Overview of density of states near the Fermi level and volume per atom in crystals that contain copper

This page collects the density of states near the Fermi level and volume per atom of 17 crystals that contain copper, as calculated with LDA in SIESTA. Unlike the other columns, the mean atomic mass comes straight from the formula rather than from the calculations.

| crystal | structure | mean atomic mass (u) | DOS within 0.2 eV of the Fermi level (states/eV per atom) | volume per atom (Å³) |
|---|---|---|---|---|
| Cu2GeTe3 | Imm2 | 97.1 | 0.2 | 26.250 |
| CuSn3 | C2/m | 104.9 | 0.4 | 22.241 |
| CuAu3Sn4 | P2/m | 141.2 | 0.3 | 20.943 |
| CuSe2 | Pnnm | 73.8 | 0.5 | 18.569 |
| Li2CuPb | F-43m | 71.2 | 0.2 | 15.575 |
| Al5CuAg4 | P-6m2 | 63.0 | 0.2 | 15.223 |
| Al4Cu | R-3m | 34.3 | 0.4 | 14.561 |
| Al2Cu | I4/mcm | 39.2 | 0.3 | 14.100 |
| Cu3Sb | Fm-3m | 78.1 | 0.3 | 14.051 |
| Nb2Al3CuRu4 | Amm2 | 73.5 | 0.5 | 13.902 |
| Al4NiCuIr2 | Cmmm | 76.8 | 0.3 | 12.546 |
| InNi2Cu | F-43m | 73.9 | 0.6 | 12.359 |
| NiCu2Ag | P-3m1 | 73.4 | 0.5 | 12.108 |
| Co2CuAg | P-6m2 | 72.3 | 1.1 | 11.903 |
| Cu6RhIr | P-6m2 | 84.6 | 0.8 | 11.661 |
| CoNiCuIr | P3m1 | 93.3 | 1.2 | 11.573 |
| NiCu3 | R-3m | 62.3 | 0.5 | 10.577 |

Of all the entries, Cu2GeTe3 comes out with the largest volume per atom (26.250 Å³) and NiCu3 with the smallest volume per atom (10.577 Å³). A higher density of states near the Fermi level tends to go with a smaller volume per atom, although not in every case. One exception is CuSe2 against Al4NiCuIr2: CuSe2 has the higher density of states near the Fermi level (0.5 states/eV per atom against 0.3 states/eV per atom), yet its volume per atom is larger, at 18.569 Å³ compared with 12.546 Å³. The same happens with CuSn3 and Al5CuAg4: CuSn3 has the higher density of states near the Fermi level (0.4 states/eV per atom vs 0.2 states/eV per atom), while its volume per atom (22.241 Å³) is larger than that of Al5CuAg4 (15.223 Å³).